### Table of shear modulus and transverse speed of sound for crystals of four elements

Calculations with SevenNet-0 in SevenNet provide the shear modulus and transverse speed of sound of 13 crystals of four elements, which are given in the table below.

<table>
<tr><th>crystal</th><th>structure</th><th>shear modulus (GPa)</th><th>transverse speed of sound (km/s)</th></tr>
<tr><td>NaLaZr2O6</td><td>P4/mmm</td><td>70</td><td>3.702</td></tr>
<tr><td>BaSr2Nb3O9</td><td>P-3m1</td><td>70</td><td>3.463</td></tr>
<tr><td>NbAlPb2O6</td><td>P4/mmm</td><td>86</td><td>3.236</td></tr>
<tr><td>SiSbAsO7</td><td>P6_3</td><td>29</td><td>2.730</td></tr>
<tr><td>SnPbB2O6</td><td>R-3</td><td>40</td><td>2.614</td></tr>
<tr><td>Ta2NbVC2</td><td>P3m1</td><td>67</td><td>2.479</td></tr>
<tr><td>InB3Sb2P2</td><td>R3m</td><td>28</td><td>2.317</td></tr>
<tr><td>YFeNi2Pt2</td><td>Amm2</td><td>47</td><td>2.027</td></tr>
<tr><td>Al2Ga5Sb4P3</td><td>R3m</td><td>17</td><td>1.936</td></tr>
<tr><td>FeNiPtIr</td><td>P2/m</td><td>56</td><td>1.887</td></tr>
<tr><td>ZrHfCr2W2</td><td>Imm2</td><td>42</td><td>1.869</td></tr>
<tr><td>PtIrSiGe</td><td>Pm</td><td>28</td><td>1.470</td></tr>
<tr><td>InBSbAs</td><td>Pm</td><td>9</td><td>1.271</td></tr>
</table>

The transverse speed of sound is highest for NaLaZr2O6, at 3.702 km/s, and lowest for InBSbAs, at 1.271 km/s. A tendency can be seen in the table: a higher transverse speed of sound mostly comes with a higher shear modulus. SiSbAsO7 and FeNiPtIr form an exception: with transverse speed of sound values of 2.730 km/s and 1.887 km/s, the shear modulus of SiSbAsO7 (29 GPa) is lower than that of FeNiPtIr (56 GPa).